For 10 crystals of space group R3m, the maximum atomic spin moment and volume per atom were calculated with PBEsol using VASP, and the results are collected below.

```
crystal     max. spin moment of an atom (μB)  volume per atom (Å³)
KMnSe2                                  3.76                23.390
CrCdSe2                                 3.58                25.613
Fe2AsBr                                 2.83                16.546
FeBiS3                                  2.27                19.780
KVSe2                                   1.94                22.934
Co2NF                                   1.87                10.763
Co2Ni2Pt                                1.73                11.623
Co3NiRu                                 1.66                11.124
Li4In2CoAu                              0.43                15.405
Ta2VCo6Ni3                              0.35                11.311
```

- A larger volume per atom mostly goes with a larger maximum atomic spin moment, though not in every case.
- Exceptions exist. One is Li4In2CoAu, whose volume per atom of 15.405 Å³ is larger than the 10.763 Å³ of Co2NF, while its maximum atomic spin moment of 0.43 μB is smaller than the 1.87 μB of Co2NF.
- The comparison of KVSe2 with Fe2AsBr also runs against the tendency. KVSe2 has a larger volume per atom, 22.934 Å³ compared with 16.546 Å³, while its maximum atomic spin moment, 1.94 μB, is smaller than that of Fe2AsBr, 2.83 μB.